# Volume per atom, minimum direct gap and maximum zone-centre phonon frequency without LO shift of elemental crystals

What this table holds is the volume per atom, minimum direct gap and maximum zone-centre phonon frequency without LO shift of 9 elemental crystals. None of it is measured: every value comes from LDA calculations run in CP2K 2026.2.

```
crystal	volume per atom (Å³)	minimum direct gap (eV)	max. phonon at Γ, no LO shift (cm⁻¹)
C (diamond)	5.52	5.6	1331.9
C (Cmcm)	5.99	3.6	1369.9
Si (diamond)	19.57	2.6	519.8
C (Ia-3)	5.42	2.5	1354.4
B (R-3m)	6.98	1.8	1198.5
Si (Cmcm)	21.05	0.5	538.6
Si (C2/m)	20.32	0.5	542.8
Ge (diamond)	21.86	0.3	295.7
Se (P3_121)	23.08	0.3	199.6
```

Of all the crystals here, the maximum zone-centre phonon frequency without LO shift is highest for C (Cmcm) (1369.9 cm⁻¹) and lowest for Se (199.6 cm⁻¹). On the whole, the larger the volume per atom, the lower the maximum zone-centre phonon frequency without LO shift, as a rule rather than without fail. Compare C (Cmcm) with C (diamond). The volume per atom is larger for C (Cmcm) (5.99 Å³ against 5.52 Å³), but the maximum zone-centre phonon frequency without LO shift of C (Cmcm) is higher (1369.9 cm⁻¹ against 1331.9 cm⁻¹).